Here we look at 6 crystals of space group Imma. For each of them the table gives the lattice parameter a, band gap, formation energy and lattice parameter b, calculated with r2SCAN+D3(BJ) in the unnamed code.

| crystal | a (Å) | band gap (eV) | formation energy (eV/atom) | b (Å) |
|---|---|---|---|---|
| LaGaO3 | 5.47 | 4.3 | -3.022 | 7.7307 |
| LaAlO3 | 5.34 | 4.2 | -3.679 | 7.5481 |
| LaYI2O2 | 5.71 | 4.1 | -3.187 | 5.7244 |
| ScZnGaO4 | 5.95 | 3.4 | -2.601 | 6.1009 |
| WSnS4 | 6.73 | 0.0 | -0.574 | 7.4878 |
| TiWS4 | 6.61 | 0.0 | -1.100 | 6.9313 |

On average, the band gap is 4.2 eV for the 3 crystals that contain lanthanum and 1.1 eV for the rest. If we compare the band gap with the lattice parameter a, we see a general tendency for a larger band gap to come with a smaller lattice parameter a. We should not read too much into this tendency. For LaGaO3 the band gap is 4.3 eV and for LaAlO3 it is 4.2 eV, so LaGaO3 has the larger band gap. Its lattice parameter a, however, is larger, at 5.47 Å against 5.34 Å.